For 9 crystals of the CsCl type, the densities of states near the Fermi level were calculated with PBEsol+SOC using VASP. The results are given in the table. The structures used in these calculations had previously been relaxed with r2SCAN. Mean atomic masses were computed from the formula of each crystal and are not results of the calculations.

```
crystal  DOS within 0.2 eV of the Fermi level (states/eV per atom)  mean atomic mass (u)
AlNi                                                         0.412                    43
NiSn                                                         0.570                    89
NbMo                                                         0.575                    94
InAg                                                         0.402                   111
TiPt                                                         1.382                   121
VPt                                                          1.697                   123
NiPt                                                         1.697                   127
NbPt                                                         1.564                   144
TaPt                                                         1.397                   188
```

Along VPt 1.697 states/eV per atom, NbPt 1.564 states/eV per atom, TaPt 1.397 states/eV per atom, where only one element changes, going down its group, the density of states near the Fermi level decreases monotonically. With some exceptions, the crystals with a higher density of states near the Fermi level are also those with a higher mean atomic mass.

Compared with TaPt, VPt has a higher density of states near the Fermi level (1.697 states/eV per atom against 1.397 states/eV per atom) and nevertheless a lower mean atomic mass (123 u against 188 u). NiSn and InAg also depart from the trend. NiSn has the higher density of states near the Fermi level (0.570 states/eV per atom against 0.402 states/eV per atom) but the lower mean atomic mass (89 u against 111 u). Grouping the table by whether the crystals contain platinum gives a mean density of states near the Fermi level of 1.547 states/eV per atom for those 5 crystals and 0.490 states/eV per atom for the others.